The table below lists the minimum direct gap, effective hole mass and effective electron mass of 8 sheets that contain sulfur, all calculated with LDA in GPAW. The crystal structures were relaxed beforehand with r2SCAN+D3(BJ), not with the method used for these values.

| crystal | form | minimum direct gap (eV) | hole mass (mₑ) | electron mass (mₑ) |
|---|---|---|---|---|
| MoS2 | 5 layers | 1.64 | 0.7 | 0.7 |
| PtSnS4 | 2 layers | 1.25 | 0.4 | 0.5 |
| W3MoTeS7 | single layer | 1.66 | 0.8 | 0.4 |
| WS2 | 2 layers | 1.81 | 0.9 | 0.3 |
| InS | 2 layers | 1.28 | 3.6 | 0.2 |
| GaInS2 | 2 layers | 1.33 | 3.7 | 0.2 |
| Ga2SeS | 3 layers | 1.36 | 3.1 | 0.2 |
| Ga4Se3S | 2 layers | 1.57 | 2.5 | 0.2 |

No crystal in the table has an effective hole mass above that of GaInS2 (3.7 mₑ) or below that of PtSnS4 (0.4 mₑ). If you sort by effective electron mass, you will see the effective hole mass fall as the effective electron mass rises for most of the crystals, though not for every one. Take MoS2 (effective electron mass 0.7 mₑ, effective hole mass 0.7 mₑ) and PtSnS4 (effective electron mass 0.5 mₑ, effective hole mass 0.4 mₑ). The first has the larger effective electron mass, but its effective hole mass is larger, which goes against the trend. If we take only the 3 crystals that contain gallium, the effective hole mass averages 3.1 mₑ. Over the remaining crystals it averages 1.3 mₑ.